**Selected crystals that contain vanadium: calculated minimum direct gap, formation energy and density**

The table lists the minimum direct gap, formation energy and density of 8 crystals that contain vanadium, calculated with r2SCAN in the unnamed plane-wave code.

```
crystal           minimum direct gap (eV)  formation energy (eV/atom)  density (g/cm³)
LaVO4 (I4_1/amd)                      3.5                       −3.29              4.6
ScVO4 (I4_1/a)                        2.8                       −3.12              4.2
Li2TaVO6 (R-3)                        1.9                       −2.65              5.8
BiVO4 (I4_1/amd)                      2.9                       −2.12              6.3
VInO4 (Cmmm)                          0.9                       −2.09              5.7
VCu3O4 (I-42m)                        0.6                       −1.34              5.5
Li3VTe4 (P-43m)                       1.3                       −0.74              3.4
V3Ga3N8 (P-6)                         0.8                       −0.63              4.4
```

- A larger minimum direct gap mostly goes with a lower formation energy in these crystals.
- An exception is BiVO4: its minimum direct gap is larger than that of ScVO4 (2.9 eV against 2.8 eV), yet its formation energy is higher (−2.12 eV/atom against −3.12 eV/atom).
- Extremes of formation energy: maximum −0.63 eV/atom (V3Ga3N8), minimum −3.29 eV/atom (LaVO4).